### Mean nearest-neighbour distance, surface energy, electron affinity and band gap of films with (11-20) faces that contain selenium

For 12 films with (11-20) faces that contain selenium, the mean nearest-neighbour distance, surface energy, electron affinity and band gap were computed at the r2SCAN level in the unnamed plane-wave code and are listed here.

| crystal | crystal structure | film | mean nearest-neighbour distance (Å) | surface energy (J/m²) | electron affinity (eV) | band gap (eV) |
|---|---|---|---|---|---|---|
| Zn4SeS3(11-20) | P3m1 | 7.7 Å | 2.2888 | 0.4 | 3.278 | 3.06 |
| Zn2SeS(11-20) | P3m1 | 5.8 Å | 2.3204 | 0.4 | 3.282 | 3.01 |
| MgZnSeS(11-20) | P3m1 | 12.1 Å | 2.3785 | 0.4 | 3.287 | 3.00 |
| CdHgTeSe(11-20) | P3m1 | 4.6 Å | 2.6234 | 0.2 | 3.669 | 2.07 |
| Zn4HgTe2Se3(11-20) | R3m | 8.3 Å | 2.4872 | 0.2 | 3.796 | 1.75 |
| Zn3Hg2SeS4(11-20) | R3m | 7.9 Å | 2.3568 | 0.3 | 4.324 | 1.74 |
| MnZn4Se5(11-20) | R3m | 8.2 Å | 2.4114 | 0.4 | 3.840 | 1.65 |
| InHgPSe(11-20) | R3m | 8.4 Å | 2.5100 | 0.4 | 4.286 | 1.38 |
| Cd3SeS2(11-20) | P-3m1 | 3.9 Å | 2.5104 | 0.5 | 4.180 | 1.37 |
| Hg2SeS(11-20) | P3m1 | 10.6 Å | 2.5551 | 0.2 | 4.917 | 0.81 |
| NaCrSe2(11-20) | R-3m | 7.4 Å | 2.5686 | 0.8 | 4.183 | 0.42 |
| Pb5Te3Se2(11-20) | R-3m | 6.7 Å | 2.9039 | 0.5 | 4.243 | 0.32 |

There was a general trend in the table for the band gap to be smaller when the electron affinity was larger. Zn3Hg2SeS4(11-20) and Cd3SeS2(11-20) went against the tendency. The electron affinity was larger for Zn3Hg2SeS4(11-20) (4.324 eV) than for Cd3SeS2(11-20) (4.180 eV), while the band gap of Zn3Hg2SeS4(11-20) (1.74 eV) was larger than that of Cd3SeS2(11-20) (1.37 eV). We saw the same kind of deviation for InHgPSe(11-20) and NaCrSe2(11-20). Here InHgPSe(11-20) showed the larger electron affinity (4.286 eV, compared with 4.183 eV for NaCrSe2(11-20)), but the band gap computed for InHgPSe(11-20), 1.38 eV, was larger than the 0.42 eV computed for NaCrSe2(11-20).